Listed here are 12 crystals that contain gallium with their bulk modulus and volume per atom, calculated with PBE in VASP. The mean atomic mass needs no calculation. It follows from the formula.

```
crystal,bulk modulus (GPa),volume per atom (Å³),mean atomic mass (u)
GaInTe2 (P4/mmm),42,28.700,109.94
GaIn4As5 (Imm2),50,28.393,90.36
GaIn2SbP2 (P3m1),51,27.728,80.51
Al2GaInSb2As2 (Fmm2),52,28.153,78.98
GaInAsN (P3m1),68,19.707,68.37
Ga3AlAs4 (Pm-3m),75,19.381,66.98
GaAlAs2 (P4/mmm),77,19.141,61.64
GaIn3N4 (Pm-3m),165,12.377,58.78
Al2GaAs3 (Imm2),65,23.618,58.08
YGaO3 (R3c),129,11.770,41.33
GaAlP2 (P-4m2),80,20.865,39.66
BaLiGaF6 (P312),50,15.256,36.44
```

Where the bulk modulus is higher, the volume per atom is usually smaller. Compare GaAlP2 and BaLiGaF6. The bulk modulus is 80 GPa for GaAlP2 and 50 GPa for BaLiGaF6. The volume per atom of GaAlP2, 20.865 Å³, is nevertheless larger than that of BaLiGaF6, 15.256 Å³. At 165 GPa, the bulk modulus of GaIn3N4 is the highest in the set. The bulk modulus of GaInTe2 is the lowest, at 42 GPa.

Whether every crystal here can be made is not shown by calculations of this kind. Some of them exist only on paper.